**The maximum shift of a host atom and outward shift of the neighbours of point defects in crystals that contain cobalt, as calculated**

The following table holds calculated values of the maximum shift of a host atom and outward shift of the neighbours for 9 point defects in crystals that contain cobalt. The calculations were done with EAM in LAMMPS 22 Jul 2025.

<table>
<tr><th>crystal</th><th>crystal structure</th><th>defect</th><th>max. shift of a host atom (Å)</th><th>mean outward shift of neighbours (Å)</th></tr>
<tr><td>Al3CoNi2</td><td>Cmmm</td><td>Ni vacancy, cell of 23 atoms</td><td>0.08</td><td>-0.064</td></tr>
<tr><td>Fe7Co</td><td>I4/mmm</td><td>Co vacancy, −2.4% biaxial strain in the (001) plane, cell of 31 atoms</td><td>0.06</td><td>-0.063</td></tr>
<tr><td>CoNiPd</td><td>P3m1</td><td>Ni vacancy, cell of 26 atoms</td><td>0.04</td><td>-0.013</td></tr>
<tr><td>CoNi3</td><td>I4/mmm</td><td>Ni vacancy (site 2 of 2), cell of 31 atoms</td><td>0.03</td><td>-0.030</td></tr>
<tr><td>FeCo8Ni3</td><td>P-31m</td><td>Fe-on-Ni antisite (site 1 of 2), cell of 36 atoms</td><td>0.01</td><td>-0.001</td></tr>
<tr><td>Fe2Co3</td><td>I4/mmm</td><td>Fe-on-Co antisite (14-fold site), cell of 25 atoms</td><td>0.01</td><td>-0.002</td></tr>
<tr><td>Fe2Co3Ni3</td><td>P4mm</td><td>Ni-on-Fe antisite (next to 4 Co and 8 Ni), cell of 32 atoms</td><td>0.00</td><td>0.001</td></tr>
<tr><td>CoNiPt</td><td>P3m1</td><td>Ni-on-Co antisite, cell of 27 atoms</td><td>0.00</td><td>-0.001</td></tr>
<tr><td>FeCo</td><td>CsCl type</td><td>Co-on-Fe antisite, cell of 32 atoms</td><td>0.00</td><td>-0.001</td></tr>
</table>

The outward shift of the neighbours and the maximum shift of a host atom broadly run in opposite directions: the crystals with a larger outward shift of the neighbours mostly have a smaller maximum shift of a host atom. An exception is seen with the Ni vacancy in CoNiPd and the Ni vacancy in CoNi3: the Ni vacancy in CoNiPd has the larger outward shift of the neighbours (-0.013 Å against -0.030 Å), yet its maximum shift of a host atom (0.04 Å) is larger than that of the Ni vacancy in CoNi3 (0.03 Å).